## Calculated shear modulus, net spin moment per atom, longitudinal speed of sound and Poisson's ratio of crystals of three elements

This table summarizes shear modulus, net spin moment per atom, longitudinal speed of sound and Poisson's ratio of 8 crystals of three elements, as computed at the PBEsol level with the unnamed plane-wave code.

```
crystal    structure  shear modulus (GPa)  net moment per atom (μB)  longitudinal speed of sound (km/s)  Poisson's ratio
MnGa2O4       spinel                63.25                       0.0                                 6.8           0.3427
Cu2PtRh        I-4m2                69.85                       0.1                                 4.8           0.3588
VIrO4           Cmmm                92.19                       0.1                                 6.9           0.3494
Cr2Pd3Pt5         Pm                88.38                       0.4                                 4.3           0.2913
Cr2Pd3Pt3       Fmmm               103.15                       0.6                                 5.0           0.3060
InFe3C         Pm-3m               110.41                       0.6                                 6.5           0.2927
MnFeF6           R-3                24.61                       1.0                                 3.7          -0.0676
Fe2Ni5Pd      I4/mmm               103.50                       1.2                                 6.1           0.2949
```

Across the set, Poisson's ratio spans -0.0676 (MnFeF6) to 0.3588 (Cu2PtRh). The data show a tendency for Poisson's ratio to be lower where net spin moment per atom is larger. This does not hold for Fe2Ni5Pd and Cr2Pd3Pt5: Fe2Ni5Pd has the larger net spin moment per atom (1.2 μB against 0.4 μB), but its Poisson's ratio is higher (0.2949 against 0.2913). A mean Poisson's ratio of 0.1733 is found for the 3 crystals that contain iron. The remaining crystals average 0.3296.